The table below lists the formation energy, density and volume per atom of 7 crystals of space group P-6m2, calculated with PBE in Quantum ESPRESSO. The mean atomic mass is derived from the formula alone and is included for reference.

```
crystal    formation energy (eV/atom)  density (g/cm³)  volume per atom (Å³)  mean atomic mass (u)
TaW2C3                          -0.22             14.9                  10.9                 97.44
BaSrV2O6                        -2.61              5.2                  13.5                 42.28
Na2LiSbO4                       -1.27              3.6                  13.6                 29.83
Be3InAs2P                       -0.03              4.4                  17.3                 46.10
Be3InSb2P                        0.08              4.9                  20.0                 59.48
Be3InBi2P                        0.18              6.3                  22.2                 84.40
HgSbTe2                          0.09              6.3                  38.2                144.39
```

At 38.2 Å³, the volume per atom of HgSbTe2 is the largest in the set. At the other end, TaW2C3 has a volume per atom of 10.9 Å³. As a rule, though not in every case, the volume per atom is larger where the formation energy is higher. Compare TaW2C3 with BaSrV2O6: the former has the higher formation energy, at -0.22 eV/atom against -2.61 eV/atom, but its volume per atom of 10.9 Å³ is smaller than the 13.5 Å³ of BaSrV2O6. A steady rise in the volume per atom is seen when a single element is taken down its group: Be3InAs2P 17.3 Å³, Be3InSb2P 20.0 Å³, Be3InBi2P 22.2 Å³.